# Crystals of space group P3m1 that contain sulfur, calculated density and volume per atom

Logged here are 20 crystals of space group P3m1 that contain sulfur with their density and volume per atom, computed at the PET-MAD-S 1.6+D3(BJ) level using UPET. The mean atomic mass is not a calculated result. It follows directly from the formula.

| crystal | density (g/cm³) | volume per atom (Å³) | mean atomic mass (u) |
|---|---|---|---|
| W4Se3S5 | 8.3 | 18.92 | 94.4 |
| WMoTe2S2 | 7.8 | 21.14 | 99.9 |
| W2Mo2Se7S | 7.8 | 20.33 | 95.4 |
| WMoSe2S2 | 7.2 | 19.19 | 83.6 |
| WMo3Se5S3 | 6.8 | 19.53 | 80.2 |
| CdHgTeS | 6.6 | 29.91 | 118.2 |
| Hf3Se2S4 | 6.5 | 23.21 | 91.3 |
| Mo2TeSeS2 | 6.4 | 20.10 | 77.1 |
| ZrHfSe2S2 | 5.7 | 23.82 | 82.0 |
| In4Se3S | 5.3 | 28.50 | 91.0 |
| Zn3Se2S | 5.0 | 21.29 | 64.4 |
| Zn2Cd4TeS5 | 4.9 | 24.42 | 72.4 |
| ZrSnSe2S2 | 4.9 | 24.31 | 72.0 |
| Ga4Se3S | 4.8 | 23.57 | 68.5 |
| Ga4SeS3 | 4.3 | 22.11 | 56.8 |
| Ca3Se2S | 3.5 | 24.86 | 51.7 |
| Mg3CdTeS3 | 3.4 | 25.35 | 51.1 |
| Al3Ga5S8 | 3.3 | 21.46 | 42.9 |
| Al4Se3S | 3.3 | 24.06 | 47.1 |
| Mg3SeS2 | 2.5 | 23.49 | 36.0 |

Where the density is higher, the mean atomic mass is mostly higher as well, though not in every case. Compare W4Se3S5 and CdHgTeS. Although W4Se3S5 has the higher density (8.3 g/cm³, with 6.6 g/cm³ for CdHgTeS), its mean atomic mass is lower, at 94.4 u against 118.2 u. CdHgTeS is less dense than W4Se3S5 despite its heavier atoms, because they take up more room (29.91 Å³ per atom against 18.92 Å³). WMo3Se5S3 and In4Se3S also break the pattern. Although WMo3Se5S3 has a higher density than In4Se3S (6.8 g/cm³ and 5.3 g/cm³ respectively), its mean atomic mass is lower: 80.2 u, compared with 91.0 u. The atoms of In4Se3S are heavier than those of WMo3Se5S3 but occupy 28.50 Å³ each against 19.53 Å³. The extra room is what makes In4Se3S the less dense crystal.

Not all of these crystals need exist outside calculations. Some are purely hypothetical, and these results say nothing about whether they can be made.